Table of band gap, surface energy and electron affinity for films with (001) faces

This table collects our PBE results for the band gap, surface energy and electron affinity of 6 films with (001) faces. We run all calculations in VASP.

```
crystal,crystal structure,film,band gap (eV),surface energy (J/m²),electron affinity (eV)
CdSnO3(001),C2/m,21.6 Å,0.8,0.8,6.3
NiWO4(001),P2/c,9.9 Å,0.6,1.1,6.0
SiO2(001),P4_12_12,10.6 Å,3.7,1.9,4.5
TiO2(001),Pnma,9.0 Å,2.5,0.7,4.1
NaBr(001),rock salt,15.1 Å,4.2,0.1,2.2
Na3HF2(001),C2/m,6.3 Å,4.0,0.4,0.8
```

The band gap tends to fall as the electron affinity rises: where the electron affinity is larger, the band gap is mostly smaller. CdSnO3(001) and NiWO4(001) go against this tendency. The electron affinity of CdSnO3(001) is larger (6.3 eV against 6.0 eV), yet its band gap is larger (0.8 eV against 0.6 eV). The band gap is largest for NaBr(001), at 4.2 eV, and smallest for NiWO4(001), at 0.6 eV.